# Calculated formation energy and mean nearest-neighbour distance for crystals that contain nitrogen

Here we have 11 crystals that contain nitrogen, and the table gives their formation energy and mean nearest-neighbour distance as we calculate them with TPSS in VASP.

```
crystal           formation energy (eV/atom)  mean nearest-neighbour distance (Å)
Al2PN (R3m)                           -0.708                                2.033
ZrMoN2 (P-6)                          -1.058                                2.107
ZrWN2 (P-6)                           -1.017                                2.110
HfTiN2F2 (P-4m2)                      -2.101                                2.111
MoN (P6_3mc)                          -0.447                                2.157
ZrNb2VN4 (P3m1)                       -1.200                                2.185
W2MoN3 (P-62c)                        -0.205                                2.188
ZrHfNb2N4 (P3m1)                      -1.432                                2.236
Hf4CN3 (Pm-3m)                        -1.713                                2.277
In4CN3 (Pm-3m)                         0.516                                2.359
KYMgN2 (P-4m2)                        -0.686                                2.425
```

Formation energy goes up and down with no clear relation to mean nearest-neighbour distance in these crystals. ZrWN2 and HfTiN2F2 have almost the same mean nearest-neighbour distance, 2.110 Å and 2.111 Å, but their formation energy differs clearly: -1.017 eV/atom against -2.101 eV/atom. The mean nearest-neighbour distance runs from 2.033 Å for Al2PN up to 2.425 Å for KYMgN2. Whether all of these crystals can be made is something these calculations do not show. A few exist only on paper.